Here we collect Poisson's ratio and density of states near the Fermi level of 11 crystals that contain rhodium, each value calculated with LDA using VASP.

```
crystal                Poisson's ratio  DOS within 0.2 eV of the Fermi level (states/eV per atom)
Mn3RhN (Pm-3m)                    0.26                                                       1.25
MgRh (CsCl type)                  0.29                                                       0.61
CoRh (Pmmn)                       0.30                                                       1.42
AlCuRh2 (P4/mmm)                  0.33                                                       0.99
RhW (WC type)                     0.34                                                       0.82
Al3Rh (Cu3Au type)                0.35                                                       0.30
LiGa2Rh (Heusler)                 0.35                                                       0.37
Al3RhN (Pm-3m)                    0.36                                                       0.28
YRh (CsCl type)                   0.37                                                       0.52
RhSn2 (fluorite)                  0.37                                                       0.37
AlCuRh (half-Heusler)             0.48                                                       0.43
```

- Among these crystals, AlCuRh shows the highest Poisson's ratio (0.48), while Mn3RhN shows the lowest (0.26).
- The table shows the Poisson's ratio mostly running against the density of states near the Fermi level: higher density of states near the Fermi level, lower Poisson's ratio.
- Not every pair follows the pattern. For YRh and Al3Rh, the densities of states near the Fermi level are 0.52 states/eV per atom and 0.30 states/eV per atom, so YRh has the higher density of states near the Fermi level, yet the Poisson's ratios are 0.37 and 0.35, and the Poisson's ratio of YRh is the higher one.